**Calculated work function, density of states near the Fermi level and mean nearest-neighbour distance of films with (0001) faces**

This table gives calculated work function, density of states near the Fermi level and mean nearest-neighbour distance for 14 films with (0001) faces. The method is PBEsol, and the calculations were done in Quantum ESPRESSO 7.5.

```
crystal	crystal structure	film	work function (eV)	DOS within 0.2 eV of the Fermi level (states/eV per atom)	mean nearest-neighbour distance (Å)
Pd(0001)	hcp	6.8 Å	5.456	2.29	2.7248
Zr6SiCN2(0001)	–	10 Å, Si at the surface	5.097	0.82	2.2679
Ta2Co9W(0001)	R-3m	18.4 Å	5.041	1.14	2.4524
Zr6BCN2(0001)	–	10 Å, B at the surface	5.017	0.75	2.2264
CuAu2(0001)	P-3m1	6.6 Å	4.895	0.31	2.6471
Tc(0001)	hcp	13.2 Å	4.808	0.79	2.5855
Mn3Sn(0001)	P6_3/mmc	4.2 Å	4.535	1.36	2.5416
In3Ni2(0001)	P-3m1	5.3 Å	4.345	0.62	2.6500
WPb2(0001)	P6_222	10.1 Å	4.239	0.85	2.8333
Pb(0001)	hcp	8.8 Å	4.168	0.94	3.4388
W2Mo5(0001)	–	13 Å, Mo at the surface	4.070	0.79	2.6039
InBi(0001)	–	8 Å, In at the surface	3.911	0.54	2.9385
Ti(0001)	P6/mmm	14.9 Å	3.393	0.99	2.6365
La(0001)	P6_3/mmc	20.6 Å	3.308	1.42	3.5535
```

At one end of the density of states near the Fermi level column stands Pd(0001) with 2.29 states/eV per atom. At the other end stands CuAu2(0001) with 0.31 states/eV per atom. Knowing the density of states near the Fermi level of a crystal here says little about its mean nearest-neighbour distance.